### Calculated volume per atom and formation energy of crystals that contain oxygen

For 10 crystals that contain oxygen, I calculated the volume per atom and formation energy with r2SCAN as implemented in VASP. The results are collected in the following table.

| crystal | structure | volume per atom (Å³) | formation energy (eV/atom) |
|---|---|---|---|
| Ba2SrCaZr4O12 | I4/mmm | 14.492 | −3.5891 |
| SrZr2SnO6 | P4/mmm | 14.294 | −3.0580 |
| PbSbAsO6 | P312 | 13.730 | −1.5206 |
| MgZnSn2O4 | Pmmm | 13.624 | −1.2975 |
| HfTiPb2O6 | P4mm | 13.453 | −2.7179 |
| Hf3GeO8 | Pmmm | 11.716 | −3.3139 |
| ScNbSiGeO8 | I-4m2 | 10.848 | −2.8626 |
| Hf3GeO8 | Pm-3m | 10.299 | −3.0920 |
| ScAl2GaO6 | R3 | 9.454 | −3.1366 |
| HfSi3O8 | Immm | 8.991 | −2.9905 |

I could not identify a clear trend linking the formation energies to the volumes per atom in this set. SrZr2SnO6 and Hf3GeO8 (Pm-3m) have nearly the same formation energy (−3.0580 eV/atom and −3.0920 eV/atom), but clearly different volumes per atom (14.294 Å³ and 10.299 Å³).